Here are the maximum zone-centre phonon frequency without LO shift, density and volume per atom of 18 crystals of three elements, as obtained from PBE+D3 calculations with SIESTA 5.4.2. The mean atomic mass is not a calculated result. It follows directly from the chemical formula.

```
crystal      structure  max. phonon at Γ, no LO shift (cm⁻¹)  mean atomic mass (u)  density (g/cm³)  volume per atom (Å³)
B2PN                Cm                                  1071                 16.65            2.821                   9.8
Li4AsH          I4_1/a                                  1014                 17.28            1.988                  14.4
Mg2PCl             R3m                                   401                 28.76            1.887                  25.3
LiZnN     half-Heusler                                   531                 28.78            4.954                   9.6
LiAgCl2           R-3m                                   316                 46.43            4.006                  19.2
CaGa2P2       P6_3/mmc                                   323                 48.29            3.781                  21.2
Zn7Se2S5         I-4m2                                   336                 55.42            4.404                  20.9
Ba3CdF8          Pm-3m                                   338                 56.37            5.120                  18.3
In3BP4           P-43m                                   539                 59.90            4.539                  21.9
Ga2AsP            P3m1                                   351                 61.34            4.567                  22.3
LaAlSi          I4_1md                                   429                 64.66            4.791                  22.4
GaBiO3            R-3c                                   665                 65.34            8.983                  12.1
MgHgS2           P-4m2                                   371                 72.25            4.940                  24.3
LiAuO           I4/mmm                                   681                 73.30            9.131                  13.3
Zn2TeSe           P3m1                                   213                 84.33            5.301                  26.4
Zn3Te2Se        Cmc2_1                                   225                 88.39            5.388                  27.2
In4Se3S           P3m1                                   261                 91.03            5.096                  29.7
Sb2TeSe2          R-3m                                   191                105.81            5.949                  29.5
```

The maximum zone-centre phonon frequency without LO shift ranges from 191 cm⁻¹ for Sb2TeSe2 up to 1071 cm⁻¹ for B2PN. There is a tendency for the maximum zone-centre phonon frequency without LO shift to be lower where the volume per atom is larger.

The trend breaks for Mg2PCl and LiAgCl2. Although Mg2PCl has the larger volume per atom of the two (25.3 Å³ and 19.2 Å³), its maximum zone-centre phonon frequency without LO shift is higher, at 401 cm⁻¹ against 316 cm⁻¹. The trend also fails for Li4AsH and LiZnN. For Li4AsH the volume per atom is 14.4 Å³, against 9.6 Å³ for LiZnN, so its volume per atom is larger. Its maximum zone-centre phonon frequency without LO shift, however, is higher: 1014 cm⁻¹ compared with 531 cm⁻¹. Split the table into the 3 crystals that contain tellurium and the others: the mean maximum zone-centre phonon frequency without LO shift is 210 cm⁻¹ for the first group and 508 cm⁻¹ for the second.